Crystals that contain silver: Young's modulus, mean nearest-neighbour distance and elastic constant C12

Calculations with EAM in LAMMPS give the Young's modulus, mean nearest-neighbour distance and elastic constant C12 shown here. The set holds 9 crystals that contain silver. One column is different. The mean atomic mass comes from the formula, not from the calculations.

```
crystal	structure	Young's modulus (GPa)	mean nearest-neighbour distance (Å)	mean atomic mass (u)	C12 (GPa)
Co2CuAg	P3m1	110	2.534	72.3	119.6
Ni3Ag2	R-3m	102	2.574	78.4	87.8
AgPtMo6	Pm-3	286	2.602	109.8	143.6
NiCu2Ag	I-4m2	57	2.658	73.4	110.1
Ta2Ag	I4/mcm	155	2.664	156.6	220.2
FeAg	P4/mmm	131	2.762	81.9	77.6
Ti2CuAg	P3m1	91	2.773	66.8	93.1
CoAg3	Cu3Au type	124	2.806	95.6	108.3
MgAg3	Cu3Au type	58	2.951	87.0	78.3
```

The highest Young's modulus belongs to AgPtMo6 (286 GPa). The lowest Young's modulus belongs to NiCu2Ag (57 GPa). As a rule, a higher mean atomic mass goes with a higher Young's modulus. Some crystals may not follow it. One exception is MgAg3 compared with Co2CuAg. The mean atomic mass of MgAg3 is higher (87.0 u against 72.3 u). Its Young's modulus, 58 GPa, is still lower than the 110 GPa of Co2CuAg.